The mean nearest-neighbour distance and density of crystals of three elements

For this comparison I took 11 crystals of three elements and calculated their mean nearest-neighbour distance and density with PET-MAD-S 1.6, using UPET 0.3.1.

<table>
<tr><th>crystal</th><th>mean nearest-neighbour distance (Å)</th><th>density (g/cm³)</th></tr>
<tr><td>ZrTi4N5 (I4/m)</td><td>2.1017</td><td>5.784</td></tr>
<tr><td>Ag3Pd3Sn2 (R3m)</td><td>2.7895</td><td>10.562</td></tr>
<tr><td>NbInSi2 (R3m)</td><td>2.5534</td><td>5.753</td></tr>
<tr><td>MgIrAs2 (R3m)</td><td>2.4014</td><td>6.511</td></tr>
<tr><td>HfNbN2 (Pmma)</td><td>2.2331</td><td>11.216</td></tr>
<tr><td>GaIn5N6 (P31m)</td><td>2.0689</td><td>6.818</td></tr>
<tr><td>Pb7Se5S2 (Immm)</td><td>3.0379</td><td>7.872</td></tr>
<tr><td>Al6SbP5 (Pmm2)</td><td>2.3967</td><td>2.783</td></tr>
<tr><td>LaOs4As12 (Im-3)</td><td>2.5141</td><td>9.404</td></tr>
<tr><td>Si6GeSn (Amm2)</td><td>2.3956</td><td>3.373</td></tr>
<tr><td>NaSbSe2 (P2/c)</td><td>2.7055</td><td>4.610</td></tr>
</table>

The mean nearest-neighbour distance tells me little about the density here. The two do not seem to be related in any clear way.